**Volume per atom and lattice parameter c of crystals of space group Imm2 that contain oxygen**

This page collects calculated volume per atom and lattice parameter c for 6 crystals of space group Imm2 that contain oxygen. The calculations were carried out in the unnamed plane-wave code at the r2SCAN+D3(BJ) level. Unlike the other columns, the mean atomic mass follows directly from the formula.

| crystal | mean atomic mass (u) | volume per atom (Å³) | c (Å) |
|---|---|---|---|
| LuYIn2O6 | 58.95 | 13.10 | 5.486 |
| LuGaO3 | 58.54 | 11.07 | 6.193 |
| BaCaZr2O6 | 45.59 | 13.86 | 5.808 |
| K2TaNbO6 | 44.80 | 12.72 | 5.662 |
| LuYAl2O6 | 41.38 | 9.92 | 5.200 |
| AgNO2 | 38.47 | 13.03 | 5.120 |

The largest lattice parameter c in the table is found for LuGaO3 (6.193 Å), the smallest for AgNO2 (5.120 Å). When the crystals are compared by lattice parameter c, those with the larger values are mostly found to have a higher mean atomic mass too. This does not hold for every pair. BaCaZr2O6 has a larger lattice parameter c than LuYIn2O6 (5.808 Å against 5.486 Å), but a lower mean atomic mass (45.59 u against 58.95 u). It should be kept in mind that some of these crystals exist only on paper. Calculations of this kind do not establish whether they can be made.